# Point defects in crystals that contain antimony: maximum shift of a host atom and defect formation energy

The maximum shift of a host atom and defect formation energy of 12 point defects in crystals that contain antimony were calculated with MACE-MPA-0 in MACE 0.3.16 and are listed below.

```
crystal,crystal structure,defect,max. shift of a host atom (Å),defect formation energy (eV)
Li3Sb,P6_3/mmc,"O interstitial, cell of 25 atoms",1.1,-3.0
Mg14SnSb,Amm2,"Sb-on-Mg antisite (site 4 of 7), cell of 32 atoms",0.1,-0.5
GaIn2SbAs2,P3m1,"As-on-Sb antisite, cell of 24 atoms",0.1,-0.2
Ru3Sb,Cu3Au type,"Ru vacancy, cell of 31 atoms",0.2,0.7
In2SbP,P3m1,"In-on-Sb antisite (site 2 of 2), cell of 32 atoms",0.1,0.9
GaSb,zinc blende,"Ar interstitial, cell of 33 atoms",0.0,1.1
InSb,wurtzite,"In-on-Sb antisite, cell of 36 atoms",0.0,1.1
In3SbP2,P3m1,"Sb vacancy, cell of 23 atoms",0.6,1.1
Al2InSb3,P3m1,"In-on-Sb antisite (next to 3 Al and 1 In), cell of 24 atoms",0.1,1.2
AlIn2Sb3,P3m1,"Al interstitial, cell of 25 atoms",0.2,1.4
Ga2SbAs,P-4m2,"Ga interstitial, cell of 33 atoms",0.1,1.5
AlGa7Sb2P6,Pm,"Sb-on-Ga antisite (site 6 of 7), cell of 32 atoms",0.2,1.6
```

Defect formation energy: maximum 1.6 eV (the Sb-on-Ga antisite in AlGa7Sb2P6), minimum -3.0 eV (the O interstitial in Li3Sb). In this table, maximum shift of a host atom and defect formation energy show no clear relation.

Defects: neutral. Reference for exchanged atoms: the pure elements.